The maximum atomic spin moment and volume per atom of crystals of four elements

In the table below are the maximum atomic spin moment and volume per atom of 10 crystals of four elements. These values were not taken from elsewhere but calculated by us with PBE in VASP 6.6.1. Unlike the other columns, the mean atomic mass was not calculated but taken from the formula of each crystal.

| crystal | structure | max. spin moment of an atom (μB) | mean atomic mass (u) | volume per atom (Å³) |
|---|---|---|---|---|
| Mg3ZnCoO5 | Imm2 | 2.55 | 27.7 | 9.7 |
| LiNd2AgP4 | P-4m2 | 2.85 | 65.9 | 19.0 |
| NaSr2MnAs3 | Cm | 3.47 | 68.3 | 26.0 |
| Mn2Fe4HgGe | R-3m | 2.10 | 75.8 | 12.9 |
| Sc2CrRh5B2 | P4/mbm | 2.62 | 67.8 | 13.4 |
| NbMnBC | Pnma | 0.00 | 42.7 | 9.5 |
| V3Ru2MoB | Fd-3m | 0.00 | 66.0 | 13.4 |
| K2NaMnAs2 | Ibam | 3.69 | 51.0 | 28.3 |
| Sr3HfRuO7 | I4mm | 1.47 | 54.5 | 14.2 |
| Ti4Ga2FeCo5 | Amm2 | 1.77 | 56.8 | 13.0 |

The table suggests that a larger volume per atom goes, more often than not, with a larger maximum atomic spin moment. Against this trend, V3Ru2MoB combines a larger volume per atom than Mg3ZnCoO5 (13.4 Å³ versus 9.7 Å³) with a maximum atomic spin moment that is smaller (0.00 μB versus 2.55 μB).